Here 9 films that contain sulfur are listed with electron affinity and band gap. These values were calculated in GPAW with PBEsol. Before these calculations, all structures were relaxed with LDA.

\begin{tabular}{lrrrr}
\hline
crystal & crystal structure & film & electron affinity (eV) & band gap (eV) \\
\hline
Sc2SeS2(100) & I-4m2 & 7.6 Å & 5.251 & 0.44 \\
ZrSnS4(110) & Imma & 7.6 Å & 5.213 & 0.93 \\
AlInS3(10-10) & P6\_3/mmc & 6.8 Å & 4.779 & 0.96 \\
HfSnS3(010) & Pnma & 7.4 Å & 4.383 & 1.49 \\
ZrPbS3(010) & Pnma & 3.7 Å & 4.071 & 1.99 \\
SiS2(110) & I-42d & 17.1 Å & 3.975 & 2.40 \\
Sb4Te3S3(010) & C2/m & 8.2 Å & 3.937 & 0.76 \\
Cd2TeS(11-20) & P3m1 & 6.5 Å & 3.839 & 1.80 \\
PbS(001) & rock salt & 17.5 Å & 3.542 & 0.79 \\
\hline
\end{tabular}

The electron affinity does not follow the band gap in any clear way here. The electron affinity is largest for Sc2SeS2(100) (5.251 eV). It is smallest for PbS(001) (3.542 eV).